# Point defects in crystals that contain nitrogen: density of states near the Fermi level, change in volume per atom and distance to the site's neighbours

PBE calculations performed in GPAW provide the density of states near the Fermi level, change in volume per atom and distance to the site's neighbours of the 14 point defects in crystals that contain nitrogen collected here.

| crystal | crystal structure | defect | DOS within 0.4 eV of the Fermi level (states/eV per atom) | change in volume (%) | mean distance to neighbours (Å) |
|---|---|---|---|---|---|
| Ba3N | P6_3/mcm | Hf-doped, cell of 24 atoms | 1.0 | -4.05 | 1.9870 |
| Al2Mo4CN | P-3m1 | 25% Zn | 0.7 | -0.39 | 2.8789 |
| Hf2Ti2CN | Pm | 25% V | 0.5 | -4.52 | 2.0954 |
| HfTi3N4 | Pmmm | 25% P | 0.5 | 15.89 | 2.4084 |
| ZrTi2N3 | Immm | Hf-doped, cell of 30 atoms | 0.4 | -0.12 | 2.2044 |
| HfTiN2 | Cmmm | Pb-doped, cell of 24 atoms | 0.4 | 5.86 | 2.4299 |
| Ti5C2N3 | C2/m | Pb-doped, cell of 30 atoms | 0.4 | 3.64 | 2.2906 |
| Zr2HfN3 | P-3m1 | 25% Nb | 0.3 | -2.08 | 2.2393 |
| ZrN | I4/mmm | 25% C, −0.75% biaxial strain in the (001) plane | 0.3 | 1.09 | 2.2805 |
| ZrHfCN | P3m1 | 25% W | 0.3 | -2.81 | 2.2317 |
| HgGeN2 | P3m1 | 25% Li | 0.3 | -5.64 | 2.0650 |
| Ta2NbN3 | P-6 | 25% Zr | 0.1 | 1.54 | 2.1241 |
| TaNbN2 | Pmm2 | 25% Sb, −1% biaxial strain in the (010) plane | 0.1 | 1.42 | 2.3518 |
| CdGeN2 | R3m | In-doped, cell of 28 atoms | 0.1 | 0.79 | 2.1443 |

- A larger distance to the site's neighbours is, for most entries, accompanied by a larger change in volume per atom.
- One exception concerns Al2Mo4CN with 25% Zn and Ta2NbN3 with 25% Zr. The distance to the site's neighbours is larger for Al2Mo4CN with 25% Zn (2.8789 Å) than for Ta2NbN3 with 25% Zr (2.1241 Å), whereas the change in volume per atom is smaller for Al2Mo4CN with 25% Zn (-0.39 %) than for Ta2NbN3 with 25% Zr (1.54 %).
- With 15.89 %, HfTi3N4 with 25% P has the largest change in volume per atom of all entries, whereas the change in volume per atom of HgGeN2 with 25% Li, -5.64 %, is the smallest.
- HfTi3N4 with 25% P and Pb-doped HfTiN2 have nearly the same distance to the site's neighbours (2.4084 Å and 2.4299 Å) but clearly different changes in volume per atom (15.89 % and 5.86 %).